We calculated the mean nearest-neighbour distance, band gap and density of 16 crystals of space group Pmm2 with LAK, using VASP 6.6.1, and collect the values below. The mean atomic mass column is computed from the chemical formula alone.

```
crystal      mean atomic mass (u)  mean nearest-neighbour distance (Å)  band gap (eV)  density (g/cm³)
SrCaAsI                      82.4                               2.9625          1.078             3.02
KScTi2O6                     27.6                               1.9699          3.451             3.60
CaPbPBr                      89.5                               2.7634          0.188             3.79
KScZr2O6                     36.2                               2.0872          4.111             4.12
MgZnTeSe                     74.1                               2.5977          2.056             4.30
Si3Ge3SnC                    54.1                               2.2492          0.000             4.43
Ti3WSi4                      55.0                               2.6231          0.000             6.11
KScHf2O6                     53.7                               2.0714          4.178             6.26
CoNiSiGe                     54.6                               2.3719          0.000             7.44
TaNb3N4                      64.5                               2.2385          0.680             9.60
Hf5W3Si6Ge2                 109.9                               2.6348          0.000            10.59
NbWC2                        75.2                               2.2253          0.000            11.12
TaNbN2                       75.5                               2.2375          0.000            11.15
TaNb3Bi4                    161.9                               2.9170          0.000            11.16
PtRu3                       124.6                               2.6952          0.000            14.26
IrRu3                       123.9                               2.6837          0.000            14.51
```

The density is highest for IrRu3 at 14.51 g/cm³ and lowest for SrCaAsI at 3.02 g/cm³. Crystals with a larger band gap mostly have a lower density. KScHf2O6 and CaPbPBr go against this tendency. KScHf2O6 has the larger band gap (4.178 eV against 0.188 eV), yet its density, 6.26 g/cm³, is higher than that of CaPbPBr, 3.79 g/cm³. Another exception appears for TaNb3N4 and Si3Ge3SnC. The band gap of TaNb3N4 is larger (0.680 eV against 0.000 eV), while its density of 9.60 g/cm³ is higher than the 4.43 g/cm³ of Si3Ge3SnC. Going down the group in the series KScTi2O6 3.60 g/cm³, KScZr2O6 4.12 g/cm³, KScHf2O6 6.26 g/cm³, the density increases at every step. Crystals that contain potassium (3 in the table) reach a mean density of 4.66 g/cm³, compared with 8.58 g/cm³ for the rest.